This entry collects 8 crystals with the rock-salt structure. For each one I list the lattice parameter a, formation energy and Fermi velocity, calculated in CP2K at the PBEsol level.

```
crystal	a (Å)	formation energy (eV/atom)	mean Fermi velocity (×10⁵ m/s)
LaTe	6.436	-1.560	8.33
LaSe	6.056	-1.985	8.31
LaS	5.834	-2.242	8.57
ZrC	4.689	-0.952	5.64
CoSi	4.619	0.123	4.37
TaC	4.433	-0.766	9.81
TaO	4.430	-1.105	8.38
VC	4.129	-0.546	4.79
```

On the whole the lattice parameter a falls as the formation energy rises, with some exceptions. LaTe and LaS do not fit the trend: formation energy −1.560 eV/atom against −2.242 eV/atom, yet lattice parameter a 6.436 Å against 5.834 Å, so the lattice parameter a of LaTe is larger. CoSi has the highest formation energy in the table (0.123 eV/atom), and LaS has the lowest formation energy (−2.242 eV/atom).